Table of lattice parameter c and mean nearest-neighbour distance for crystals of space group P-62m that contain boron

Below are 13 crystals of space group P-62m that contain boron. Their lattice parameter c and mean nearest-neighbour distance come from calculations with PBEsol in GPAW.

| crystal | c (Å) | mean nearest-neighbour distance (Å) |
|---|---|---|
| YRuB | 3.3953 | 2.50 |
| Ni6Sn2B | 3.0343 | 2.25 |
| Ni6BC2 | 3.2304 | 1.99 |
| Ni6Si2B | 2.8106 | 2.21 |
| HfCoB | 3.3050 | 2.31 |
| LuRuB | 3.3176 | 2.45 |
| Ni6BAs2 | 3.0822 | 2.22 |
| Au6Si2B | 2.7970 | 2.48 |
| NbMnB | 3.0569 | 2.27 |
| FeMoB | 3.0621 | 2.22 |
| Rb3Ta3B2O12 | 3.9333 | 1.85 |
| ScRuB | 3.1746 | 2.39 |
| NbRuB | 3.1940 | 2.34 |

Looking at the lattice parameter c and the mean nearest-neighbour distance together, we find no clear relation between them. Of all the crystals, YRuB has the largest mean nearest-neighbour distance (2.50 Å). Rb3Ta3B2O12 has the smallest mean nearest-neighbour distance (1.85 Å).